Calculated with PBE in the unnamed plane-wave code: maximum atomic spin moment and maximum shift of a host atom of 16 silicon vacancies.

\begin{tabular}{lrrrr}
\hline
crystal & crystal structure & defect & max. spin moment of an atom (μB) & max. shift of a host atom (Å) \\
\hline
Si3Ge3N8 & Pm & Si vacancy (site 1 of 3), cell of 27 atoms & 0.318 & 0.866 \\
LuScSi2O7 & C2 & Si vacancy, cell of 32 atoms & 0.817 & 0.746 \\
ZnSiO3 & C2/m & Si vacancy, cell of 29 atoms & 0.496 & 0.745 \\
Cs3La3Si2I4 & Cc & Si vacancy (site 1 of 2), cell of 23 atoms & 0.209 & 0.553 \\
TiSi2O6 & C2 & Si vacancy, cell of 35 atoms & 0.743 & 0.494 \\
Hf2SiSnO8 & I-4m2 & Si vacancy, cell of 47 atoms & 0.672 & 0.468 \\
Mg2SiSnN4 & I-4 & Si vacancy, cell of 39 atoms & 0.606 & 0.436 \\
SnSiO4 & Cmmm & Si vacancy, cell of 23 atoms & 0.477 & 0.384 \\
Si2GeSnO8 & Cmmm & Si vacancy, cell of 23 atoms & 0.503 & 0.308 \\
LaMn2Si2 & I4/mmm & Si vacancy, cell of 24 atoms & 2.492 & 0.254 \\
SiO2 & P6\_322 & Si vacancy, cell of 35 atoms & 0.719 & 0.214 \\
SiC & wurtzite & Si vacancy, cell of 47 atoms & 0.243 & 0.181 \\
Si2GeN4 & I-42d & Si vacancy, cell of 27 atoms & 0.446 & 0.159 \\
HfSiO4 & I4\_1/amd & Si vacancy, cell of 35 atoms & 0.760 & 0.107 \\
ZrHfSi2O8 & I-4m2 & Si vacancy (site 2 of 2), cell of 35 atoms & 0.760 & 0.106 \\
V3Co2NiSi3 & P3m1 & Si vacancy (next to 1 Co and 3 Ni), cell of 35 atoms & 0.435 & 0.083 \\
\hline
\end{tabular}

The maximum shift of a host atom ranges from 0.083 Å for the Si vacancy in V3Co2NiSi3 to 0.866 Å for the Si vacancy in Si3Ge3N8. No clear link between maximum atomic spin moment and maximum shift of a host atom appears here. The maximum atomic spin moment of the Si vacancy in ZnSiO3 (0.496 μB) hardly differs from that of the Si vacancy in Si2GeSnO8 (0.503 μB). Their maximum shift of a host atom, at 0.745 Å and 0.308 Å, differs a good deal.